**Lattice parameter a and band gap of crystals of space group R3m that contain selenium**

I ran vdW-DF-C09 calculations in SIESTA on 10 crystals of space group R3m that contain selenium to get their lattice parameter a and band gap. The table gives the results.

| crystal | a (Å) | band gap (eV) |
|---|---|---|
| In2TeSe | 4.195 | 0.000 |
| SbAsTe2Se | 4.121 | 0.244 |
| GeBiSbSe4 | 3.984 | 0.000 |
| Ga2TeSe | 3.958 | 0.284 |
| Al2TeSe | 3.932 | 0.998 |
| GaSe | 3.783 | 0.713 |
| SnSeS | 3.766 | 0.000 |
| MoSeS | 3.228 | 0.672 |
| CoCuSeO | 3.182 | 0.235 |
| CoPtSeO | 3.078 | 0.000 |

The series Al2TeSe 0.998 eV, Ga2TeSe 0.284 eV, In2TeSe 0.000 eV shows the band gap falling with each heavier element of the group. In this set the lattice parameter a does not follow the band gap in any clear way.